Computed Fermi velocity and density of states near the Fermi level across crystals of two elements

For 10 crystals of two elements, we calculated the Fermi velocity and density of states near the Fermi level with WC as implemented in Quantum ESPRESSO 7.5. Structural relaxation was carried out earlier with a separate method, PBEsol. The calculations do not provide the mean atomic mass. It is obtained from the formula of each crystal.

| crystal | structure | mean Fermi velocity (×10⁵ m/s) | DOS within 0.2 eV of the Fermi level (states/eV per atom) | mean atomic mass (u) |
|---|---|---|---|---|
| AlCu | Pmmn | 8.26 | 0.25 | 45.26 |
| ZrN | rock salt | 10.29 | 0.33 | 52.62 |
| SiGe | NiAs type | 11.02 | 0.37 | 50.36 |
| MoP | WC type | 6.29 | 0.38 | 63.46 |
| TaRe | P4/nmm | 3.92 | 0.65 | 183.58 |
| MnN | wurtzite | 2.79 | 0.79 | 34.47 |
| CoAs | wurtzite | 2.17 | 0.88 | 66.93 |
| AuPt3 | Cu3Au type | 4.07 | 1.04 | 195.55 |
| CuRh | Pmmn | 2.41 | 1.32 | 83.23 |
| Ni3Pt | Cmmm | 2.40 | 1.62 | 92.79 |

Across the table, the Fermi velocity spans from 2.17 ×10⁵ m/s for CoAs up to 11.02 ×10⁵ m/s for SiGe. There is a tendency for the Fermi velocity to be lower where the density of states near the Fermi level is higher. A departure from this pattern appears for SiGe and AlCu. The density of states near the Fermi level is higher for SiGe (0.37 states/eV per atom) than for AlCu (0.25 states/eV per atom), yet the Fermi velocity is higher for SiGe (11.02 ×10⁵ m/s) than for AlCu (8.26 ×10⁵ m/s). A further exception is found for AuPt3 relative to MnN. Its density of states near the Fermi level of 1.04 states/eV per atom is higher than the value of 0.79 states/eV per atom for MnN. Its Fermi velocity, however, is higher, at 4.07 ×10⁵ m/s compared with 2.79 ×10⁵ m/s.